Using UPET 0.3.1 with PET-MAD-S 1.6, I calculated the change in volume per atom and distance to the site's neighbours of 16 point defects in crystals that contain germanium, and these are the values.

```
crystal,crystal structure,defect,change in volume (%),mean distance to neighbours (Å)
YGe3,Cmcm,"Zr-doped, cell of 32 atoms",-1.5,2.971
Nb3Ge,Pm-3n,25% Ga,0.2,2.885
NbMoGe4,Pmc2_1,6.25% Sn,1.8,2.879
Ti2SiGe,Pmmm,25% Ga,0.6,2.808
Ta2NbGe6,C222,"As-doped, cell of 36 atoms",0.1,2.798
SiGe,zinc blende,12.5% Bi,5.7,2.661
Cr3Ge,Pm-3n,4.17% V,0.6,2.660
Ge,P6_3/mmc,"6.25% Sb, +1.5% biaxial strain in the (0001) plane",1.7,2.643
Si3Ge,C2,12.5% Sb,1.6,2.617
SiGe7,P3m1,"In-doped, cell of 32 atoms",2.0,2.559
Ge4Sn,C2/m,4.17% P,-0.2,2.500
Si14GeSn,P-42m,"Al-doped, cell of 32 atoms",1.0,2.432
Si2GeSn,Pmm2,"12.5% B, +1.5% biaxial strain in the (001) plane",-2.5,2.205
Si2GeC,R3m,"Ga-doped, cell of 28 atoms",0.5,2.200
SiGe2C,R3m,25% S,8.9,2.122
Cd4SiGeO8,P3m1,6.25% F,1.5,1.657
```

At the top of the range in distance to the site's neighbours is Zr-doped YGe3 with 2.971 Å, at the bottom Cd4SiGeO8 with 6.25% F with 1.657 Å. I find no clear link between the change in volume per atom and the distance to the site's neighbours in this set. Split by whether they contain silicon, the crystals give mean distances to the site's neighbours of 2.362 Å (the 9 that do) and 2.762 Å (the rest).